This section reports lattice parameter a and formation energy of 13 crystals of space group Pm-3n, computed with r2SCAN in the unnamed plane-wave code. Mean atomic masses follow from the formula of each crystal and are not results of the calculations.

| crystal | a (Å) | formation energy (eV/atom) | mean atomic mass (u) |
|---|---|---|---|
| Ta3Pt | 5.1640 | -0.4565 | 184.48 |
| Nb3Rh | 5.1478 | -0.3157 | 95.41 |
| Re3Sn | 5.0395 | 0.6938 | 169.34 |
| Ni3HgO4 | 5.4696 | -0.7194 | 55.08 |
| MgNi3O4 | 5.2776 | -1.4830 | 33.05 |
| AlCu3 | 4.6076 | -0.1496 | 54.41 |
| Ti3Cu | 4.9718 | -0.0596 | 51.79 |
| Re3Ge | 4.8938 | 0.5119 | 157.81 |
| ZnNi3O4 | 5.2881 | -1.0998 | 38.18 |
| ZnPd3O4 | 5.6879 | -0.6890 | 56.08 |
| Cu3As | 4.7002 | 0.1069 | 66.39 |
| Mo3Ge | 4.9348 | -0.1583 | 90.12 |
| Re3Si | 4.8387 | 0.2303 | 146.68 |

The lattice parameter a and the formation energy broadly move in opposite directions: a larger lattice parameter a usually comes with a lower formation energy. Re3Sn and AlCu3 do not follow this tendency. Re3Sn has the larger lattice parameter a (5.0395 Å against 4.6076 Å), but its formation energy (0.6938 eV/atom) is higher than that of AlCu3 (-0.1496 eV/atom). Going down the group with the other elements unchanged (Re3Si 4.8387 Å, Re3Ge 4.8938 Å, Re3Sn 5.0395 Å), the lattice parameter a increases at each step.